**Calculated Young's modulus and electronic permittivity for crystals of three elements**

For 10 crystals of three elements, the Young's modulus and electronic permittivity were calculated at the PBEsol level in VASP 6.6.1. The results are tabulated below.

| crystal | structure | Young's modulus (GPa) | electronic relative permittivity |
|---|---|---|---|
| Mg2CdS3 | I-4m2 | 48.52 | 4.710 |
| MgSiO3 | R32 | 322.96 | 3.263 |
| LuGaO3 | Cm | 55.25 | 3.316 |
| Al2GaN3 | I-4m2 | 287.52 | 4.988 |
| KICl2 | R-3m | 9.66 | 3.507 |
| BaSrO2 | P-6m2 | 99.69 | 4.372 |
| Sr3PbS4 | Pm-3m | 81.60 | 7.748 |
| TaIrSn | half-Heusler | 212.96 | 18.428 |
| BaSr3Cl8 | Pm-3m | 37.53 | 3.029 |
| Li4ClF3 | Pm-3m | 91.23 | 2.367 |

The electronic permittivity was highest for TaIrSn (18.428) and lowest for Li4ClF3 (2.367). The data showed no consistent trend between the electronic permittivity and the Young's modulus. A pair with almost equal electronic permittivity but distinct Young's modulus was MgSiO3 and LuGaO3: 3.263 and 3.316, against 322.96 GPa and 55.25 GPa.